## Crystals that contain germanium: formation energy, density and mean nearest-neighbour distance

Below are formation energy, density and mean nearest-neighbour distance for 10 crystals that contain germanium. The values come from MACE-MPA-0+D3(BJ) calculations run in MACE. The mean atomic mass is not a calculated result. It follows from the formula.

\begin{tabular}{lrrrr}
\hline
crystal & formation energy (eV/atom) & density (g/cm³) & mean nearest-neighbour distance (Å) & mean atomic mass (u) \\
\hline
TiGeO4 (P6\_3mc) & -2.398 & 2.2 & 1.7534 & 30.75 \\
Si3GeO8 (P312) & -2.671 & 2.4 & 1.6307 & 23.74 \\
SiGeO4 (P312) & -2.365 & 2.7 & 1.6537 & 27.45 \\
GeO2 (P6\_422) & -1.748 & 3.5 & 1.7455 & 34.88 \\
Ti3GeO8 (Cm) & -2.857 & 4.0 & 1.8473 & 28.69 \\
Ge2SiN4 (P2\_1/m) & -0.564 & 4.6 & 1.7779 & 32.77 \\
SiGeO4 (P-42\_1m) & -2.388 & 5.2 & 1.7955 & 27.45 \\
Mg2GeSnO6 (C2/m) & -2.227 & 5.5 & 1.9937 & 33.59 \\
GeSn2Se6 (C2/m) & -0.332 & 5.9 & 2.6440 & 87.10 \\
GeSnO4 (Pmn2\_1) & -1.869 & 6.5 & 1.9524 & 42.56 \\
\hline
\end{tabular}

- Crystals with a larger mean nearest-neighbour distance mostly have a higher density as well.
- The tendency does not always hold. For TiGeO4, the mean nearest-neighbour distance is larger than for SiGeO4 (P312) (1.7534 Å against 1.6537 Å), and still its density is lower (2.2 g/cm³ against 2.7 g/cm³).
- Mean density: 6.0 g/cm³ for the 3 crystals that contain tin, 3.5 g/cm³ for the others.